Computed band gap and mean nearest-neighbour distance of films that contain oxygen

Below are the band gap and mean nearest-neighbour distance of 16 films that contain oxygen. None of these numbers are measured. They come from LDA calculations done in VASP.

```
crystal        crystal structure                     film  band gap (eV)  mean nearest-neighbour distance (Å)
AlGaO3(100)                 C2/m                   11.5 Å            3.3                                1.829
Mg4CdO5(010)                Immm                    6.5 Å            2.3                                2.105
SnO2(100)               I4_1/amd                    4.0 Å            1.8                                1.994
GaInO3(0001)                 R-3                    4.7 Å            1.3                                1.975
HfO2(100)               P4_2/nmc                    8.8 Å            3.3                                2.033
HfTiO4(100)              P-42_1m                    7.0 Å            2.6                                1.895
BaCO3(001)                  Pnma                   17.7 Å            3.7                                1.564
V5Se2O8(100)                   –  11 Å, Se at the surface            0.0                                1.902
LaYSc2O6(010)                 Cm                    5.1 Å            2.7                                2.024
LaRhO3(100)                 Pnma                    8.6 Å            0.0                                2.059
HfSiO4(010)                 Cmmm                   12.9 Å            1.5                                1.834
VRuO4(010)                  Cmmm                    9.9 Å            0.0                                1.852
Ag2O(111)                  Pn-3m                   10.7 Å            0.4                                2.012
LaLuO3(100)                 Pnma                    5.9 Å            3.0                                2.124
CuO(101)                P4_2/mmc                   10.0 Å            0.0                                1.854
ZrHfO4(001)               P2_1/c                    5.3 Å            3.5                                1.953
```

Of all the entries, LaLuO3(100) comes out with the largest mean nearest-neighbour distance (2.124 Å) and BaCO3(001) with the smallest (1.564 Å). The mean nearest-neighbour distance does not say much about the band gap here. The two do not follow any clear pattern. A similar mean nearest-neighbour distance does not mean a similar band gap. HfO2(100) has 2.033 Å and Ag2O(111) has 2.012 Å, yet the band gaps are 3.3 eV and 0.4 eV.